The table below lists the density and volume per atom of 7 crystals of space group P6_3/mmc, calculated at the PBE level with VASP. The mean atomic mass requires no calculation, as it is fixed by the chemical formula.

```
crystal	density (g/cm³)	volume per atom (Å³)	mean atomic mass (u)
Mo3N	9.17	13.7	75.5
ZrHf2Ge2	8.68	22.7	118.7
MoSn3	8.42	22.3	113.0
NiSbH	7.93	12.7	60.5
RuSe3	5.81	24.2	84.5
BaB	4.61	26.7	74.1
KBr	2.13	46.5	59.5
```

Among the crystals in the table, Mo3N has the highest density (9.17 g/cm³), whereas KBr has the lowest (2.13 g/cm³). Across the table, the density generally runs opposite to the volume per atom: where the volume per atom is larger, the density is usually lower. For ZrHf2Ge2 and NiSbH the tendency does not hold. With 22.7 Å³, the volume per atom of ZrHf2Ge2 is larger than the 12.7 Å³ of NiSbH, yet its density, 8.68 g/cm³, is higher than 7.93 g/cm³. The mean atomic mass accounts for the order of the densities. With 118.7 u against 60.5 u, the atoms of ZrHf2Ge2 are heavier than those of NiSbH, which makes ZrHf2Ge2 the denser crystal despite its larger volume per atom.